# Table of sulfur-doped crystals: change in volume per atom, gap between filled and empty levels and substitution energy

With r2SCAN in the unnamed plane-wave code, the change in volume per atom, gap between filled and empty levels and substitution energy were calculated for 6 sulfur-doped crystals. The results are listed in the table.

```
crystal     crystal structure                     defect  change in volume (%)  gap between filled and empty levels (eV)  substitution energy (eV)
Al2CuAgTe4                I-4  S-doped, cell of 32 atoms                -2.289                                     1.511                    -0.699
Mg2ZnCdSe4              I-42m  S-doped, cell of 32 atoms                -0.889                                     2.260                    -0.263
YAlAsP                   Pmm2  S-doped, cell of 32 atoms                -0.446                                     0.000                    -0.841
SrBi2O6                 P-31m  S-doped, cell of 27 atoms                 3.299                                     1.105                     1.981
CaF2                 fluorite  S-doped, cell of 48 atoms                 3.445                                     0.000                     7.617
Ga3AlN4                  P3m1  S-doped, cell of 32 atoms                 4.415                                     0.000                     2.914
```

Crystals with a larger gap between filled and empty levels mostly have a smaller change in volume per atom. This is a tendency, not a strict rule. Against this tendency, the change in volume per atom of S-doped Mg2ZnCdSe4 (-0.889 %) is larger than that of S-doped Al2CuAgTe4 (-2.289 %), although S-doped Mg2ZnCdSe4 has a larger gap between filled and empty levels (2.260 eV against 1.511 eV).